### Computed band gaps for crystals that contain arsenic

The band gaps shown here for 9 crystals that contain arsenic come from LDA calculations run in PySCF. The structures used here come from an earlier relaxation with PBE. The mean atomic mass is taken from the formula rather than from the calculations.

| crystal | structure | mean atomic mass (u) | band gap (eV) |
|---|---|---|---|
| In2AsP | Pmn2_1 | 83.9 | 0.00 |
| MoAsP | Cmc2_1 | 67.3 | 0.00 |
| InAs | zinc blende | 94.9 | 0.00 |
| In2SbAs | Pmm2 | 106.6 | 0.00 |
| AlIn2As2P | Cm | 72.9 | 0.26 |
| Al2SbAs | P-4m2 | 62.7 | 0.62 |
| Al2InAs3 | Cmc2_1 | 65.6 | 0.84 |
| TaAsO4 | Cmmm | 53.3 | 1.24 |
| Al4As3P | Amm2 | 45.5 | 1.42 |

The mean band gap is 0.22 eV across the 5 crystals that contain indium, compared with 0.82 eV across the others. Crystals with a higher mean atomic mass tend to have a smaller band gap. Compare AlIn2As2P with MoAsP. Although the mean atomic mass of AlIn2As2P is higher (72.9 u against 67.3 u), its band gap is larger, at 0.26 eV against 0.00 eV.